Calculated elastic constant C44, Poisson's ratio and bulk modulus for crystals that contain aluminium

The table below lists the elastic constant C44, Poisson's ratio and bulk modulus of 13 crystals that contain aluminium, all calculated with PET-OMat-S in UPET 0.3.1.

```
crystal	C44 (GPa)	Poisson's ratio	bulk modulus (GPa)
Al10CuMo (R-3)	20.92	0.366	102.85
Al2In4Sb3As3 (P3m1)	21.21	0.277	45.46
Al3SbPN (P3m1)	29.57	0.344	72.05
MnAl4HgSe8 (F-43m)	41.61	0.316	63.51
AlPd6BBi (P-6)	48.44	0.396	134.73
ScAl3 (Cu3Au type)	58.72	0.208	83.43
AlMo2 (I4/mmm)	76.22	0.316	178.93
AlPd (CsCl type)	78.29	0.347	148.48
Nb2Al3Pt (P6_3/mmc)	93.90	0.242	157.54
TiAlWMo (P4mm)	97.94	0.303	173.08
Al2Ni5Pd (I4/mmm)	112.18	0.318	178.71
La2AlGaO6 (P4/mmm)	118.99	0.250	182.99
Al2PdO4 (spinel)	128.43	0.374	183.10
```

The highest bulk modulus in the table belongs to Al2PdO4 (183.10 GPa), and the lowest to Al2In4Sb3As3 (45.46 GPa). The bulk modulus and the elastic constant C44 broadly move together here, with a higher bulk modulus typically paired with a higher elastic constant C44. Al10CuMo and MnAl4HgSe8 break the pattern: Al10CuMo has the higher bulk modulus of the two (102.85 GPa versus 63.51 GPa), and still its elastic constant C44 (20.92 GPa) is lower than that of MnAl4HgSe8 (41.61 GPa). The same happens with AlMo2 and Nb2Al3Pt: although the bulk modulus of AlMo2 is higher (178.93 GPa compared with 157.54 GPa), the elastic constant C44 of AlMo2 is lower, at 76.22 GPa against 93.90 GPa for Nb2Al3Pt.